Table of minimum direct gaps for crystals that contain zirconium

Calculated here with G0W0@LDA in ABINIT: minimum direct gaps of 11 crystals that contain zirconium, one row per crystal. Relaxation of the structures was done separately, with PBE, ahead of these runs. Unlike the other columns, the mean atomic mass was not obtained from the calculations. It follows from the formula.

\begin{tabular}{lrrr}
\hline
crystal & structure & minimum direct gap (eV) & mean atomic mass (u) \\
\hline
ZrTiO4 & P-4m2 & 3.92 & 33.8 \\
CaZrO3 & cubic perovskite & 5.54 & 35.9 \\
ZrGeO4 & P-4m2 & 2.03 & 38.0 \\
ZrO2 & fluorite & 5.23 & 41.1 \\
ZrO2 & rutile & 5.26 & 41.1 \\
ZrO2 & P4\_2/nmc & 5.78 & 41.1 \\
SrZrO3 & cubic perovskite & 5.48 & 45.4 \\
BaZrO3 & cubic perovskite & 5.02 & 55.3 \\
ZrHfO4 & P-4m2 & 6.16 & 55.6 \\
ZrSe2 & P4\_2/nmc & 0.77 & 83.1 \\
ZrPtSi & half-Heusler & 2.49 & 104.8 \\
\hline
\end{tabular}

No clear relation between minimum direct gap and mean atomic mass shows up in this table. Replacing one element by the next one down its group lowers the minimum direct gap every time: CaZrO3 5.54 eV, SrZrO3 5.48 eV, BaZrO3 5.02 eV. Looking down the minimum direct gap column, the values run from 0.77 eV for ZrSe2 to 6.16 eV for ZrHfO4.